## Crystals that contain cobalt: maximum atomic spin moment and degree of spin polarisation near the Fermi level

Calculated values (WC, SIESTA) of the maximum atomic spin moment and degree of spin polarisation near the Fermi level are tabulated for 11 crystals that contain cobalt. The crystal structures had been relaxed beforehand with PBE. Mean atomic masses are taken from the formulas, not from the calculations.

```
crystal              max. spin moment of an atom (μB)  mean atomic mass (u)  degree of spin polarisation (%)
CoNi3Pd2 (Amm2)                                   2.0                 74.64                             76.5
CoNiPdPt (Cmmm)                                   1.9                104.78                             62.9
CoNi2Pt (Pmmm)                                    1.8                 92.85                             69.5
CoNi2Cu2 (I4/mmm)                                 1.7                 60.68                             73.6
CoRe2Si (F-43m)                                   1.4                114.86                             20.2
Fe3CoB4 (Pm)                                      1.3                 33.71                             70.1
ZrTaCoSi2 (I-4m2)                                 1.1                 77.46                              1.9
Al4Co2WMo (Pmm2)                                  0.9                 63.20                              6.1
ZrCo6Mo (Pmm2)                                    0.7                 67.60                             38.5
LaCoPO (P4/nmm)                                   0.5                 61.20                             11.4
Zr3Co3Si2Ge (P-62m)                               0.3                 64.36                              7.1
```

CoNi3Pd2 has the highest degree of spin polarisation near the Fermi level (76.5 %) and ZrTaCoSi2 the lowest degree of spin polarisation near the Fermi level (1.9 %). A higher degree of spin polarisation near the Fermi level tends to go with a larger maximum atomic spin moment, though not in every case. Against the tendency, the maximum atomic spin moment of LaCoPO is smaller than that of ZrTaCoSi2 (0.5 μB against 1.1 μB), although LaCoPO has the higher degree of spin polarisation near the Fermi level (11.4 % against 1.9 %). A mean degree of spin polarisation near the Fermi level of 70.6 % is found for the 4 crystals that contain nickel, against 22.2 % for the rest.